**Ionisation energy and electron affinity of films with (010) faces**

Calculations with r2SCAN in VASP were carried out for 10 films with (010) faces. The table lists the resulting ionisation energy and electron affinity. The structures were not relaxed in these runs. They had been relaxed earlier with PBEsol.

```
crystal         crystal structure                    film  ionisation energy (eV)  electron affinity (eV)
Si5C3(010)                     Cm                   6.4 Å                    4.91                   4.870
Ga2AsP(010)                    Cm                  11.7 Å                    5.42                   3.884
PbF2(010)                    Pnma                   3.9 Å                    7.16                   1.998
Al2SiGeO7(010)                 Cm                   3.9 Å                    6.01                   4.224
AlBN2(010)                 Pmn2_1                  10.1 Å                    4.80                   4.701
HfO2(010)                       –  8 Å, Hf at the surface                    3.82                   1.512
Al4SbAs2P(010)                 Cm                  10.2 Å                    5.48                   4.544
LiC(010)                     Immm                   4.8 Å                    6.23                   2.310
RuTe2(010)                   Pnnm                  16.0 Å                    4.70                   4.617
TiO2(010)                    Pbca                   9.2 Å                    8.28                   5.317
```

The upper end of the electron affinity range was 5.317 eV, for TiO2(010). The lower end was 1.512 eV, for HfO2(010). The data showed no consistent trend between the ionisation energy and the electron affinity.